Listed: 6 crystals that contain titanium, with their degrees of spin polarisation near the Fermi level from RPBE calculations in GPAW. Structures: relaxed with PBE before these calculations. The mean atomic mass follows directly from the formula and was not calculated.

```
crystal	structure	mean atomic mass (u)	degree of spin polarisation (%)
Sr2TiCrO6	P4/mmm	37	100
TiCoCu2	Pmmm	58	18
Ti5TaC4	P3m1	47	19
CsTiCl3	P6_3/mmc	57	87
TiVO4	Cmmm	27	100
LaTiO3	P3m1	47	99
```

- TiVO4 and LaTiO3: degree of spin polarisation near the Fermi level 100 % and 99 %, mean atomic mass 27 u and 47 u. Almost equal in the one, clearly apart in the other.
- In most cases, the crystal with the higher degree of spin polarisation near the Fermi level has the lower mean atomic mass.
- Counterexample: CsTiCl3 and Ti5TaC4. Degree of spin polarisation near the Fermi level: 87 % and 19 %. Mean atomic mass: 57 u and 47 u. So CsTiCl3 has the higher degree of spin polarisation near the Fermi level and yet the higher mean atomic mass.
- Of the crystals, 3 contain oxygen. Their mean degree of spin polarisation near the Fermi level is 100 %, against 41 % for the others.